Point defects in crystals that contain phosphorus: substitution energy, distance to the site's neighbours and change in volume per atom

Substitution energy, distance to the site's neighbours and change in volume per atom, calculated with r2SCAN in VASP 6.6.1, for 6 point defects in crystals that contain phosphorus. Values are below.

| crystal | crystal structure | defect | substitution energy (eV) | mean distance to neighbours (Å) | change in volume (%) |
|---|---|---|---|---|---|
| TiMoP2 | Imm2 | As-doped, cell of 36 atoms | 0.6 | 2.544 | 0.7 |
| CdGeP2 | I-42d | Pb-doped, cell of 32 atoms | 0.9 | 2.580 | 2.4 |
| Mg2Si2AsP3 | C2 | Bi-doped, cell of 64 atoms | 1.5 | 2.691 | 1.0 |
| ScP | rock salt | Y-doped, cell of 32 atoms | -0.1 | 2.739 | 1.4 |
| Nb2PC | P6_3/mmc | S-doped, cell of 32 atoms | -0.2 | 2.606 | 0.1 |
| TaNb3P4 | C2 | O-doped, cell of 32 atoms | -0.3 | 2.454 | -1.8 |

Trend: larger change in volume per atom, higher substitution energy. It holds for most rows, not all. Not all pairs follow. For Pb-doped CdGeP2, change in volume per atom is 2.4 % and substitution energy is 0.9 eV. For Bi-doped Mg2Si2AsP3, change in volume per atom is 1.0 % and substitution energy is 1.5 eV. So the larger change in volume per atom comes with the lower substitution energy here. For substitution energy, Bi-doped Mg2Si2AsP3 is at the top with 1.5 eV and O-doped TaNb3P4 at the bottom with -0.3 eV. Defect energies are for atoms exchanged with the pure elements. The defects carry no charge.